This table gives the distance to the site's neighbours, density of states near the Fermi level, substitution energy and change in volume per atom of 6 scandium-doped crystals. Every value was computed with LDA using VASP 6.6.1.

```
crystal,crystal structure,defect,mean distance to neighbours (Å),DOS within 0.4 eV of the Fermi level (states/eV per atom),substitution energy (eV),change in volume (%)
La3YAs4,I4/mmm,"Sc-doped, cell of 32 atoms",2.898,0.2,0.899,-0.7
ZrHfN2,P-3m1,"Sc-doped, cell of 32 atoms",2.257,0.2,-0.139,-0.4
YAg2,I4/mmm,"Sc-doped, cell of 27 atoms",2.922,0.4,0.129,-1.3
ZrCo2,cubic Laves,"Sc-doped, cell of 24 atoms",2.816,1.2,-0.111,-0.4
HfC,rock salt,"Sc-doped, cell of 32 atoms",2.306,0.2,1.104,0.0
ZrHf2Al,Pmm2,"Sc-doped, cell of 32 atoms",3.053,0.9,0.026,0.2
```

At 0.2 %, the change in volume per atom of Sc-doped ZrHf2Al is the largest listed. Sc-doped YAg2 sits at the other end with -1.3 %. In this set, knowing the change in volume per atom of a crystal says little about its density of states near the Fermi level. Averaged over the 3 crystals that contain hafnium, the change in volume per atom is -0.1 %. For the rest, it is -0.8 %. Defect energies here are for neutral defects, with atoms exchanged with the pure elements.